Table of electron affinity, mean nearest-neighbour distance and band gap for 8 films with (010) faces. The calculations were done in the unnamed plane-wave code with r2SCAN.

```
crystal         crystal structure    film  electron affinity (eV)  mean nearest-neighbour distance (Å)  band gap (eV)
Sn2Te5(010)                  C2/m  10.7 Å                     4.2                               2.8599            0.5
ZnHg2Te3(010)                Imm2   6.7 Å                     3.9                               2.7006            1.3
AlGaIn2P4(010)                 Cm  10.1 Å                     4.2                               2.3956            1.4
ZnSnAsP(010)                   Cc   4.1 Å                     4.2                               2.3872            1.2
Y2Hf2O7(010)                 C2/m   9.4 Å                     1.8                               2.0028            4.1
LaTaO4(010)                  P2/c  17.0 Å                     2.6                               1.9876            4.4
ZnCdO2(010)                Pmn2_1   6.1 Å                     5.5                               1.9352            0.2
ScTaO4(010)                  C2/c   5.4 Å                     2.5                               1.8976            4.2
```

In most cases the crystal with the larger band gap has the smaller electron affinity. Not every pair follows it. For LaTaO4(010) the band gap is 4.4 eV and for Y2Hf2O7(010) it is 4.1 eV, but the electron affinity of LaTaO4(010) (2.6 eV) is larger than that of Y2Hf2O7(010) (1.8 eV). The electron affinity runs from 1.8 eV for Y2Hf2O7(010) up to 5.5 eV for ZnCdO2(010). If we group the 3 crystals that contain zinc on their own, their electron affinity averages 4.5 eV. The others average 3.1 eV.